**Calculated band gap, density and effective hole mass for crystals that contain phosphorus**

Below are 14 crystals that contain phosphorus. We calculated their band gap, density and effective hole mass with r2SCAN, using VASP 6.6.1.

| crystal | structure | band gap (eV) | density (g/cm³) | hole mass (mₑ) |
|---|---|---|---|---|
| Al3Ga2Sb4P | R3m | 0.37 | 4.49 | 0.1 |
| GaIn2SbP2 | P3m1 | 0.41 | 5.00 | 0.1 |
| Al2Ga2Sb3P | Cmm2 | 0.48 | 4.57 | 0.2 |
| Ga4InSb4P | I-4 | 0.52 | 5.42 | 0.1 |
| AlGa4P4N | Cm | 0.58 | 4.06 | 0.3 |
| Al3P2N | P3m1 | 0.59 | 2.58 | 0.4 |
| GaIn5P6 | P3m1 | 0.83 | 4.63 | 0.2 |
| Al3B2As2P3 | R3m | 0.84 | 3.22 | 0.3 |
| In4CdP4S | R3m | 0.92 | 4.70 | 0.2 |
| Be2SiGeAsP3 | P1 | 1.00 | 3.38 | 0.3 |
| Al4In2SbAs3P2 | Cm | 1.25 | 4.17 | 0.2 |
| MgSnAsP | I2_12_12_1 | 1.37 | 3.94 | 0.3 |
| ScPO4 | Cmmm | 1.77 | 4.05 | 1.9 |
| Mg2P2O7 | C2/m | 6.38 | 3.18 | 2.2 |

Mg2P2O7 has the largest band gap in the table, with 6.38 eV. Al3Ga2Sb4P has the smallest band gap, with 0.37 eV. Crystals with a larger effective hole mass tend to have a larger band gap as well. Compare Al3P2N (effective hole mass 0.4 mₑ, band gap 0.59 eV) with Al4In2SbAs3P2 (effective hole mass 0.2 mₑ, band gap 1.25 eV). Al3P2N has the larger effective hole mass, yet the smaller band gap.